Listed below are bulk modulus and longitudinal speed of sound of 9 crystals that contain vanadium. All values were calculated with PET-MAD-S 1.6 using UPET 0.3.1.

| crystal | structure | bulk modulus (GPa) | longitudinal speed of sound (km/s) |
|---|---|---|---|
| VGaSb4Se10 | Cm | 16 | 2.5 |
| TaNb2VN4 | P3m1 | 282 | 7.8 |
| V2Ga | I4/mmm | 150 | 5.7 |
| Ti3VC4 | I4/mmm | 246 | 9.6 |
| VWCN | P3m1 | 291 | 6.4 |
| VAlPb2O6 | Amm2 | 110 | 4.7 |
| BiVO4 | Cmmm | 157 | 5.9 |
| TaNbVC3 | Imm2 | 235 | 6.8 |
| HfVB2 | Pmc2_1 | 200 | 6.8 |

A higher longitudinal speed of sound tends to go with a higher bulk modulus, though not without exceptions. Ti3VC4 and VWCN go against this tendency. The longitudinal speed of sound of Ti3VC4 is 9.6 km/s and that of VWCN is 6.4 km/s, but the bulk modulus of Ti3VC4, 246 GPa, is lower than that of VWCN, 291 GPa. For the 3 crystals that contain carbon, the longitudinal speed of sound averages 7.6 km/s. The remaining crystals average 5.6 km/s. Ti3VC4 has the highest longitudinal speed of sound in the table, 9.6 km/s. The lowest belongs to VGaSb4Se10, with 2.5 km/s.